Crystals of space group I4/mmm, calculated maximum atomic spin moments

This table gives 14 crystals of space group I4/mmm with their maximum atomic spin moments, calculated in FLEUR MaX-R8.1 with WC. Before these runs, each structure was relaxed with PBEsol. Mean atomic mass is taken from the formula alone.

```
crystal      max. spin moment of an atom (μB)  mean atomic mass (u)
VBe12                                     0.4                    12
ZrTiNb2O8                                 0.5                    38
Al2Co2Cu                                  1.2                    47
MnBe12                                    1.7                    13
CrN                                       2.0                    33
Fe3Co5                                    2.4                    58
MnCo4Ni2Pt                                2.9                    75
Mn2CoNi12Pd                               3.1                    61
Mn2CoNi12Pt                               3.1                    67
Mn2FeCoNi12                               3.2                    58
Sm2CuO4                                   5.0                    61
Gd2TeO2                                   6.9                    95
Gd2SeO2                                   6.9                    85
Gd2CuO4                                   6.9                    63
```

Mean atomic mass tends to be higher where maximum atomic spin moment is larger. One exception: the maximum atomic spin moment of Sm2CuO4 is larger than that of MnCo4Ni2Pt, 5.0 μB against 2.9 μB, yet its mean atomic mass, 61 u, is lower than 75 u. A further exception is MnBe12 versus ZrTiNb2O8. Despite the larger maximum atomic spin moment of MnBe12, 1.7 μB against 0.5 μB, its mean atomic mass is lower, 13 u against 38 u. Mean maximum atomic spin moment: 6.9 μB for the 3 crystals that contain gadolinium, 2.3 μB for the others.